### Calculated maximum zone-centre phonon frequency without LO shift, bulk modulus and longitudinal speed of sound of crystals that contain silicon

For 14 crystals that contain silicon, maximum zone-centre phonon frequency without LO shift, bulk modulus and longitudinal speed of sound were computed with UPET 0.3.1 at the PET-MAD-S 1.6 level and are collected below.

| crystal | max. phonon at Γ, no LO shift (cm⁻¹) | bulk modulus (GPa) | longitudinal speed of sound (km/s) |
|---|---|---|---|
| Ta2SiGe (Pmmm) | 365.56 | 174.77 | 4.834 |
| HfPtSi2 (Pmc2_1) | 367.75 | 146.75 | 4.538 |
| HfTa2Si6 (C222) | 382.01 | 158.90 | 6.068 |
| V2W2Si5Ge3 (Pm) | 404.93 | 177.89 | 6.648 |
| Ti3TaSi4 (Pmmm) | 408.01 | 139.40 | 6.030 |
| W4Si5Ge3 (Cm) | 412.27 | 191.63 | 6.071 |
| WMo2Si6 (C222) | 417.12 | 186.82 | 7.014 |
| ZrHf2TiSi4 (Pm) | 417.95 | 136.48 | 5.840 |
| TiWSi2 (Pmm2) | 420.56 | 178.30 | 5.738 |
| HfTi3Si2Ge2 (Pm) | 435.89 | 130.50 | 5.921 |
| NbVSiC (R3m) | 651.70 | 193.55 | 7.273 |
| MoSiC2 (P-4m2) | 672.01 | 192.35 | 7.123 |
| TaSiC2 (R3m) | 785.38 | 207.09 | 6.648 |
| W2SiGeO8 (C2/m) | 848.87 | 281.66 | 7.661 |

A higher bulk modulus mostly goes with a higher longitudinal speed of sound, though not in every case. For Ta2SiGe and Ti3TaSi4, the trend is reversed: 174.77 GPa against 139.40 GPa in bulk modulus, but 4.834 km/s against 6.030 km/s in longitudinal speed of sound, so the longitudinal speed of sound of Ta2SiGe is lower. Across the set, longitudinal speed of sound spans 4.538 km/s (HfPtSi2) to 7.661 km/s (W2SiGeO8). The 3 crystals that contain carbon have a mean longitudinal speed of sound of 7.015 km/s, the others 6.033 km/s.